### Crystals of space group I4/mmm that contain lead: calculated mean nearest-neighbour distance, Fermi velocity and density

This table gives mean nearest-neighbour distance, Fermi velocity and density for 6 crystals of space group I4/mmm that contain lead. The values are not measured. They were calculated with PBEsol, using VASP. Unlike the other columns, the mean atomic mass is fixed by the formula and needs no calculation.

<table>
<tr><th>crystal</th><th>mean atomic mass (u)</th><th>mean nearest-neighbour distance (Å)</th><th>mean Fermi velocity (×10⁵ m/s)</th><th>density (g/cm³)</th></tr>
<tr><td>Si2Pb</td><td>87.79</td><td>2.693</td><td>10.903</td><td>7.120</td></tr>
<tr><td>Cu3Pb</td><td>99.46</td><td>2.743</td><td>8.874</td><td>11.127</td></tr>
<tr><td>CdPb2</td><td>175.60</td><td>3.226</td><td>10.490</td><td>10.683</td></tr>
<tr><td>InPb2</td><td>176.41</td><td>3.322</td><td>11.892</td><td>10.233</td></tr>
<tr><td>AgPb3</td><td>182.37</td><td>3.341</td><td>9.978</td><td>11.387</td></tr>
<tr><td>Re2Pb</td><td>193.21</td><td>2.701</td><td>4.535</td><td>17.680</td></tr>
</table>

- The table shows a tendency for the Fermi velocity to decrease as the density increases. Some crystals do not fit this tendency.
- The tendency does not hold for InPb2 and Si2Pb. For InPb2, the density is 10.233 g/cm³ and the Fermi velocity is 11.892 ×10⁵ m/s. For Si2Pb, they are 7.120 g/cm³ and 10.903 ×10⁵ m/s. So InPb2 has the higher density but the higher Fermi velocity.
- The highest density in the table belongs to Re2Pb (17.680 g/cm³), and the lowest to Si2Pb (7.120 g/cm³).